### Crystals of the Cu3Au type: transverse speed of sound, entropy at 298 K and minimum optical phonon frequency

For 20 crystals of the Cu3Au type, transverse speed of sound, entropy at 298 K and minimum optical phonon frequency were calculated with PET-OMAD-S, using UPET. The results are collected below.

```
crystal  transverse speed of sound (km/s)  entropy at 298 K (J/(K·mol of atoms))  min. optical phonon at Γ (cm⁻¹)
LiAl3                               4.285                                  24.36                            216.7
NbRh3                               3.520                                  30.93                            154.7
Ni3Ge                               3.142                                  28.92                            173.0
Al3Rh                               3.066                                  28.38                            130.1
Sc3In                               2.914                                  35.17                            144.8
Al3Cu                               2.878                                  32.20                            100.6
ScGa3                               2.473                                  35.64                            123.8
ScPt3                               2.375                                  35.91                            127.2
MgPd3                               2.133                                  34.25                            141.2
Pd3Pb                               1.958                                  41.42                             91.8
InPt3                               1.829                                  41.27                            107.8
Ag3Au                               1.790                                  41.88                            104.0
LiAu3                               1.627                                  38.61                             90.8
Pt3Pb                               1.549                                  46.27                             83.4
ZrHg3                               1.474                                  50.78                             58.4
LaSn3                               1.462                                  49.55                             50.0
CuAu3                               1.410                                  44.42                             85.4
AuPt3                               1.381                                  41.33                            115.3
CaPb3                               1.261                                  52.97                             42.0
CdAu3                               1.060                                  49.01                             71.1
```

The highest entropy at 298 K belongs to CaPb3 with 52.97 J/(K·mol of atoms), the lowest entropy at 298 K to LiAl3 with 24.36 J/(K·mol of atoms). For most crystals, the higher the minimum optical phonon frequency, the lower the entropy at 298 K. Compare ScPt3 and Al3Cu. With 127.2 cm⁻¹, the minimum optical phonon frequency of ScPt3 is higher than the 100.6 cm⁻¹ of Al3Cu, yet its entropy at 298 K, 35.91 J/(K·mol of atoms), is higher than 32.20 J/(K·mol of atoms). A further case is Ag3Au against LiAu3. Although Ag3Au has the higher minimum optical phonon frequency (104.0 cm⁻¹ versus 90.8 cm⁻¹), its entropy at 298 K is higher, at 41.88 J/(K·mol of atoms) compared with 38.61 J/(K·mol of atoms) for LiAu3. Splitting the table by whether the crystals contain aluminium gives a mean entropy at 298 K of 28.31 J/(K·mol of atoms) for those 3 and 41.08 J/(K·mol of atoms) for the others.